Calculation results for films with (100) faces, surface energy and mean nearest-neighbour distance

The table lists the surface energy and mean nearest-neighbour distance of 7 films with (100) faces. All values were calculated with PET-OMAD-S in UPET.

```
crystal           crystal structure    film  surface energy (J/m²)  mean nearest-neighbour distance (Å)
TaMo(100)                      Cmmm   9.7 Å                   3.35                               2.6809
TiSi(100)                      Pnma  16.3 Å                   2.49                               2.4565
Al4CuPt(100)                   I422  12.2 Å                   1.48                               2.5163
Si2CN4(100)                    Aea2   8.3 Å                   1.27                               1.4784
Al3Ga2Sb4As(100)               Imm2   6.5 Å                   0.60                               2.5925
CuSnO2(100)                  P4/nmm   7.7 Å                   0.50                               2.0062
GePbSeS(100)                 Pmn2_1  10.2 Å                   0.45                               2.5892
```

The table shows no clear relation between the mean nearest-neighbour distance and the surface energy. In surface energy, TaMo(100) leads the table with 3.35 J/m². GePbSeS(100) comes last with 0.45 J/m².